# Results for films with (010) faces, ionisation energy, electron affinity and surface energy

Here are ionisation energy, electron affinity and surface energy for 11 films with (010) faces. Every value was calculated with PBEsol, using VASP 6.6.1.

| crystal | crystal structure | film | ionisation energy (eV) | electron affinity (eV) | surface energy (J/m²) |
|---|---|---|---|---|---|
| NiWO4(010) | P2/c | 11.2 Å | 7.2 | 6.896 | 1.212 |
| AlGa2In2As5(010) | Cm | 6.2 Å | 5.1 | 4.745 | 0.679 |
| Ga4InSb2As3(010) | Cm | 6.3 Å | 4.8 | 4.725 | 0.608 |
| Cd5Se2S3(010) | Cm | 8.4 Å | 5.9 | 4.342 | 0.374 |
| Al2Ga3As5(010) | Cm | 8.1 Å | 5.1 | 4.171 | 0.726 |
| MgZnCdO3(010) | Cm | 5.0 Å | 5.5 | 4.059 | 1.090 |
| NaLiS2(010) | C2/m | 11.4 Å | 4.7 | 3.659 | 0.457 |
| Li2MnO2F(010) | Cc | 4.4 Å | 4.1 | 3.652 | 1.251 |
| CsRbCu2O4(010) | Amm2 | 10.2 Å | 3.5 | 3.019 | 0.193 |
| CsGaSe3(010) | P2_1/c | 19.2 Å | 4.3 | 2.549 | 0.107 |
| Ca3MnO4(010) | C2/m | 6.6 Å | 2.3 | 1.668 | 1.266 |

The largest electron affinity in the table belongs to NiWO4(010) at 6.896 eV, and the smallest to Ca3MnO4(010) at 1.668 eV. Mostly, the crystals with a higher ionisation energy also show a larger electron affinity. MgZnCdO3(010) goes against this: its ionisation energy is higher than that of Ga4InSb2As3(010) (5.5 eV against 4.8 eV), yet its electron affinity is smaller, 4.059 eV against 4.725 eV. There is also a mismatch between Cd5Se2S3(010) and AlGa2In2As5(010). With 5.9 eV, Cd5Se2S3(010) has a higher ionisation energy than AlGa2In2As5(010) at 5.1 eV, and still the electron affinity of Cd5Se2S3(010), 4.342 eV, is smaller than the 4.745 eV found for AlGa2In2As5(010).